Minimum direct gaps of crystals that contain zinc

Take 8 crystals that contain zinc. Their minimum direct gaps were worked out with PBE in Quantum ESPRESSO, and that is what the table shows. Unlike the other columns, the mean atomic mass follows from the formula alone.

```
crystal	structure	mean atomic mass (u)	minimum direct gap (eV)
CaZn5O6	P31m	38.6	1.22
MgZnTe2O8	P2	39.4	1.26
MgZn3O4	R-3m	35.6	1.49
ZnCdTeSe	I-4m2	96.1	0.25
MgZn5O6	P-3m1	37.3	1.15
MgZn3HgS5	R3m	58.1	0.94
ZnCd2Se3	P3m1	87.9	0.52
MgZn3Te4	Cm	91.4	1.17
```

- If you run down the column, MgZn3O4 has the largest minimum direct gap at 1.49 eV, and ZnCdTeSe has the smallest at 0.25 eV.
- If you sort by minimum direct gap, the mean atomic masses tend to drop as you go, so a larger minimum direct gap mostly goes with a lower mean atomic mass.
- An exception is MgZnTe2O8: its minimum direct gap is larger than that of MgZn5O6 (1.26 eV against 1.15 eV), yet its mean atomic mass is higher (39.4 u against 37.3 u).
- The minimum direct gap of MgZn5O6 is 1.15 eV and that of MgZn3Te4 is 1.17 eV, about the same. Their mean atomic masses, though, come out quite different: 37.3 u and 91.4 u.